### Density, mean nearest-neighbour distance and formation energy of crystals of space group Amm2

The table lists the density, mean nearest-neighbour distance and formation energy of 11 crystals of space group Amm2, calculated with SOGGA in VASP 6.6.1. The mean atomic mass is taken from the formula, not from any calculation.

| crystal | density (g/cm³) | mean nearest-neighbour distance (Å) | formation energy (eV/atom) | mean atomic mass (u) |
|---|---|---|---|---|
| Ni5PdGe3 | 9.5 | 2.36 | -0.40 | 68.6 |
| MnAl2Re3 | 13.8 | 2.56 | -0.23 | 111.3 |
| AlWSeS3 | 5.6 | 2.34 | -0.48 | 64.3 |
| Cu2AgSn | 9.7 | 2.68 | -0.01 | 88.4 |
| NiCu2Sn | 9.6 | 2.56 | -0.13 | 76.1 |
| AlWSe3S | 6.4 | 2.38 | -0.36 | 80.0 |
| CdCu4HgSn2Te8 | 6.5 | 2.60 | -0.11 | 114.1 |
| Hf3Ti3Si4 | 8.2 | 2.55 | -0.88 | 79.1 |
| Ni2Pd4Ge3 | 10.3 | 2.46 | -0.47 | 84.6 |
| Mn3Al2Re | 9.4 | 2.44 | -0.26 | 67.5 |
| Cu2AuSn | 11.9 | 2.67 | -0.05 | 110.7 |

Cu2AgSn has the largest mean nearest-neighbour distance in the table (2.68 Å), AlWSeS3 the smallest mean nearest-neighbour distance (2.34 Å). The formation energy mostly follows the mean nearest-neighbour distance, being higher in crystals whose mean nearest-neighbour distance is larger. Hf3Ti3Si4 is an exception: its mean nearest-neighbour distance is larger than that of Ni5PdGe3 (2.55 Å against 2.36 Å), yet its formation energy is lower (-0.88 eV/atom against -0.40 eV/atom). Another exception concerns Ni2Pd4Ge3, whose mean nearest-neighbour distance of 2.46 Å is larger than the 2.38 Å of AlWSe3S, but whose formation energy of -0.47 eV/atom is lower than the -0.36 eV/atom of AlWSe3S. MnAl2Re3 and Hf3Ti3Si4 are close in mean nearest-neighbour distance, at 2.56 Å and 2.55 Å, yet far apart in formation energy, at -0.23 eV/atom and -0.88 eV/atom.